SIESTA was used with PW91 to calculate volume per atom and density of states near the Fermi level. The calculations cover 8 crystals that contain molybdenum. The table below gives the results. The mean atomic mass is not a calculated result. It follows directly from the chemical formula. Volumes from PW91 are usually slightly larger than measured. As a result, the densities are slightly too low.

| crystal | structure | volume per atom (Å³) | mean atomic mass (u) | DOS within 0.2 eV of the Fermi level (states/eV per atom) |
|---|---|---|---|---|
| TaMo5 | P2/m | 16.22 | 110.1 | 0.52 |
| IrMo | Pmma | 14.98 | 144.1 | 0.70 |
| CoMoSi | half-Heusler | 14.28 | 61.0 | 1.24 |
| BaMoO3 | cubic perovskite | 13.48 | 56.3 | 0.40 |
| MoPbO3 | cubic perovskite | 13.09 | 70.2 | 0.43 |
| SrMoO3 | cubic perovskite | 12.82 | 46.3 | 0.38 |
| CaMoO3 | cubic perovskite | 12.41 | 36.8 | 0.37 |
| MoSiC2 | P3m1 | 11.83 | 37.0 | 0.46 |

The density of states near the Fermi level ranges from 0.37 states/eV per atom for CaMoO3 to 1.24 states/eV per atom for CoMoSi. The density of states near the Fermi level and the mean atomic mass mostly rise together. Where the density of states near the Fermi level is higher, the mean atomic mass is usually higher too. Compare CoMoSi with TaMo5. The density of states near the Fermi level is 1.24 states/eV per atom for CoMoSi and 0.52 states/eV per atom for TaMo5, so it is higher for CoMoSi. The mean atomic mass is 61.0 u for CoMoSi and 110.1 u for TaMo5, which is lower for CoMoSi. The series CaMoO3 0.37 states/eV per atom, SrMoO3 0.38 states/eV per atom, BaMoO3 0.40 states/eV per atom replaces one element by the next one down its group. Each step raises the density of states near the Fermi level.